**Calculated formation energies for crystals that contain zirconium**

Here are 16 crystals that contain zirconium with their formation energies. The values come from MACE-MPA-0+D3(BJ) calculations run in MACE 0.3.16. The values for mean atomic mass follow from the formula alone and weren't calculated.

| crystal | structure | formation energy (eV/atom) | mean atomic mass (u) |
|---|---|---|---|
| ZrGePb2O6 | Pmm2 | -2.13 | 67.42 |
| MgZrO3 | P4mm | -2.94 | 32.71 |
| ZrSi4GeO12 | C222 | -2.78 | 26.01 |
| Zr2SiGeO8 | I-4 | -3.03 | 34.26 |
| ZrSn2S6 | C2/m | -0.88 | 57.89 |
| Ba2ZrHfO6 | Fm-3m | -3.54 | 64.04 |
| ZrTiPb2O6 | P4mm | -2.57 | 64.95 |
| ZrHfO4 | C2/m | -3.64 | 55.62 |
| ZrHf2TiO8 | Pmmm | -3.54 | 52.01 |
| ZrTi3Ni4Ge4 | P-43m | -0.68 | 63.34 |
| Ba3ZrTi2O9 | Amm2 | -3.36 | 49.53 |
| ZrSi2N4 | Pm | -1.10 | 29.06 |
| BaSrZr2O6 | Pmm2 | -3.45 | 50.34 |
| ZrSiGe2O8 | Cmmm | -2.45 | 32.71 |
| Sr4Zr3HfO12 | P4/m | -3.52 | 49.73 |
| ZrTiO4 | Cmmm | -3.33 | 33.85 |

Comparing the mean atomic mass with the formation energy across the table, there is no clear pattern. The 13 crystals that contain oxygen have a mean formation energy of -3.10 eV/atom. The rest come to -0.89 eV/atom. With 64.04 u and 63.34 u, Ba2ZrHfO6 and ZrTi3Ni4Ge4 are almost level in mean atomic mass. Their formation energy is another matter: -3.54 eV/atom against -0.68 eV/atom. The highest formation energy here belongs to ZrTi3Ni4Ge4, at -0.68 eV/atom. The lowest formation energy belongs to ZrHfO4, at -3.64 eV/atom.